## Calculated volume per atom and density of crystals that contain magnesium

For 14 crystals that contain magnesium, we calculated the volume per atom and density with CHGNet 0.3.0, using the chgnet package. The results are collected in the table below. No calculation was needed for the mean atomic mass, which is given by the formula.

```
crystal,structure,volume per atom (Å³),mean atomic mass (u),density (g/cm³)
MgZnTe2,P3m1,31.9,86,4.5
Mg4PBr5,P-62m,28.7,53,3.1
Mg3TeSeS,P3m1,27.8,52,3.1
MgCd5SeS5,P31m,26.3,69,4.3
LiMg7,P-6m2,22.5,22,1.6
Mg3Al,P6_3/mmc,20.8,25,2.0
SrMgF4,Cmc2_1,13.9,31,3.7
Sr2MgTeO6,Fm-3m,12.9,42,5.4
MgZn2O3,Cmc2_1,12.4,34,4.5
MgGe2TeO6,Fm-3m,12.0,39,5.5
MgSO4,Cmcm,11.4,20,2.9
MgFe2O4,spinel,11.1,29,4.3
MgZnO2,P4/mmm,9.9,30,5.1
MgB2,P6/mmm,9.6,15,2.6
```

The volume per atom ranges from 9.6 Å³ for MgB2 to 31.9 Å³ for MgZnTe2. The mean atomic mass and the volume per atom broadly follow each other in this table: where one is higher, the other is mostly larger. Compare MgGe2TeO6 and LiMg7: MgGe2TeO6 has a higher mean atomic mass, 39 u against 22 u, and still its volume per atom of 12.0 Å³ is smaller than the 22.5 Å³ of LiMg7. The 6 crystals that contain oxygen have a mean volume per atom of 11.6 Å³, the others one of 22.7 Å³.